### Crystals of two elements: band gaps

This table contains band gaps of 6 crystals of two elements. The values come from HSE06 calculations run in Quantum ESPRESSO 7.5. The geometries were taken from a previous relaxation with LDA. Mean atomic mass is given for reference and is fixed by the formula of each crystal.

| crystal | mean atomic mass (u) | band gap (eV) |
|---|---|---|
| SiO2 (Fd-3m) | 20.0 | 7.1 |
| Li2S (antifluorite) | 15.3 | 4.3 |
| Ag2S (antifluorite) | 82.6 | 0.0 |
| AlN (wurtzite) | 20.5 | 5.7 |
| BP (zinc blende) | 20.9 | 2.0 |
| K2S (antifluorite) | 36.8 | 3.5 |

The band gap ranges from 0.0 eV for Ag2S to 7.1 eV for SiO2. Crystals with a higher mean atomic mass tend to have a smaller band gap. The tendency does not hold for SiO2 compared with Li2S. With mean atomic mass values of 20.0 u and 15.3 u, their band gaps are 7.1 eV and 4.3 eV, so the band gap of SiO2 is larger. Mean band gap: 2.6 eV for the 3 crystals that contain sulfur, 4.9 eV for the remaining ones. With almost equal mean atomic mass values, 20.5 u for AlN and 20.9 u for BP, the two differ clearly in band gap: 5.7 eV against 2.0 eV.